The table below gives the Young's modulus and degree of spin polarisation near the Fermi level of 6 crystals of space group P-31m. All values were obtained from PBEsol calculations carried out in the unnamed plane-wave code.

| crystal | Young's modulus (GPa) | degree of spin polarisation (%) |
|---|---|---|
| Ni2Rh7 | 369.1 | 0.5 |
| Co7Ni2 | 307.4 | 70.1 |
| Mn2ZnO6 | 188.5 | 100.0 |
| CaCo2O6 | 137.7 | 93.8 |
| CaRh2O6 | 111.4 | 38.8 |
| CaIr2O6 | 109.5 | 58.2 |

Of the crystals considered, Mn2ZnO6 has the highest degree of spin polarisation near the Fermi level, at 100.0 %, whereas Ni2Rh7, at 0.5 %, has the lowest. Within this set, the Young's modulus does not vary with the degree of spin polarisation near the Fermi level in any systematic way. The degree of spin polarisation near the Fermi level does not follow a single direction in the series CaCo2O6 93.8 %, CaRh2O6 38.8 %, CaIr2O6 58.2 %, although all other elements are kept the same.